Computed with PET-OMAD-S (UPET): maximum zone-centre phonon frequency without LO shift, mean nearest-neighbour distance and minimum optical phonon frequency for 8 crystals of three elements.

```json
[
  {"crystal": "YSc2N3", "structure": "P-3m1", "max. phonon at Γ, no LO shift (cm⁻¹)": 632.9, "mean nearest-neighbour distance (Å)": 2.2851, "min. optical phonon at Γ (cm⁻¹)": 151.95},
  {"crystal": "AlW2N", "structure": "P6_3/mmc", "max. phonon at Γ, no LO shift (cm⁻¹)": 617.0, "mean nearest-neighbour distance (Å)": 2.3144, "min. optical phonon at Γ (cm⁻¹)": 38.13},
  {"crystal": "Nb2SiC", "structure": "Pmc2_1", "max. phonon at Γ, no LO shift (cm⁻¹)": 580.1, "mean nearest-neighbour distance (Å)": 2.2381, "min. optical phonon at Γ (cm⁻¹)": 41.45},
  {"crystal": "ZnWS4", "structure": "P2/c", "max. phonon at Γ, no LO shift (cm⁻¹)": 439.8, "mean nearest-neighbour distance (Å)": 2.2811, "min. optical phonon at Γ (cm⁻¹)": 30.38},
  {"crystal": "Li2PdSb", "structure": "F-43m", "max. phonon at Γ, no LO shift (cm⁻¹)": 363.7, "mean nearest-neighbour distance (Å)": 2.7260, "min. optical phonon at Γ (cm⁻¹)": 135.39},
  {"crystal": "Cd2PI", "structure": "P3m1", "max. phonon at Γ, no LO shift (cm⁻¹)": 316.9, "mean nearest-neighbour distance (Å)": 2.5883, "min. optical phonon at Γ (cm⁻¹)": 45.17},
  {"crystal": "Na6BiP", "structure": "P-6m2", "max. phonon at Γ, no LO shift (cm⁻¹)": 213.7, "mean nearest-neighbour distance (Å)": 2.9503, "min. optical phonon at Γ (cm⁻¹)": 55.56},
  {"crystal": "RbLaS2", "structure": "R-3m", "max. phonon at Γ, no LO shift (cm⁻¹)": 201.9, "mean nearest-neighbour distance (Å)": 3.0129, "min. optical phonon at Γ (cm⁻¹)": 68.99}
]
```

The mean nearest-neighbour distance and the maximum zone-centre phonon frequency without LO shift tend to move in opposite directions: larger mean nearest-neighbour distance, lower maximum zone-centre phonon frequency without LO shift. YSc2N3 breaks the pattern relative to Nb2SiC, with a larger mean nearest-neighbour distance (2.2851 Å vs 2.2381 Å) but a higher maximum zone-centre phonon frequency without LO shift (632.9 cm⁻¹ vs 580.1 cm⁻¹). The mean nearest-neighbour distance of YSc2N3 and ZnWS4 is nearly the same, 2.2851 Å vs 2.2811 Å, while the maximum zone-centre phonon frequency without LO shift is 632.9 cm⁻¹ vs 439.8 cm⁻¹.